**Summary of minimum direct gaps across crystals that contain selenium**

Entries: 12 crystals that contain selenium. Columns: minimum direct gaps, as calculated with HSE06 in VASP. The crystal structures had been relaxed with r2SCAN before these calculations. The atomic mass column is taken from the formula and was not calculated. Whether every crystal here can actually be made is not settled by calculations of this kind. Some are known only on paper.

```
crystal	structure	minimum direct gap (eV)	mean atomic mass (u)
Cd2TeSe	P-4m2	1.306	107.8
Zn4PbTe4Se	R3m	1.459	105.8
In2CuAgTe2Se2	C2	0.757	101.8
MgCd3Te2Se2	P3m1	1.361	96.8
Cu2HgSiSe4	I-42m	0.935	84.0
InCuGeSe4	I-4	1.743	81.0
LuScAl2Se6	P2_1/c	1.573	74.8
Al3AuAs2Se2	P-4m2	1.506	73.2
Zn2CdSeS2	Cmc2_1	2.617	64.4
Zn3CdSeS3	R3m	2.619	60.5
Mg4PbSe2S3	I4mm	1.768	55.9
MgZn7Se2S6	P3m1	2.765	52.0
```

Of all entries, MgZn7Se2S6 has the largest minimum direct gap at 2.765 eV, while In2CuAgTe2Se2 has the smallest at 0.757 eV. Where the minimum direct gap is larger, the mean atomic mass is lower in most cases. Not every pair follows this. For Zn4PbTe4Se the minimum direct gap is 1.459 eV, for Cu2HgSiSe4 it is 0.935 eV, yet the mean atomic mass of Zn4PbTe4Se, at 105.8 u, is higher than the 84.0 u of Cu2HgSiSe4.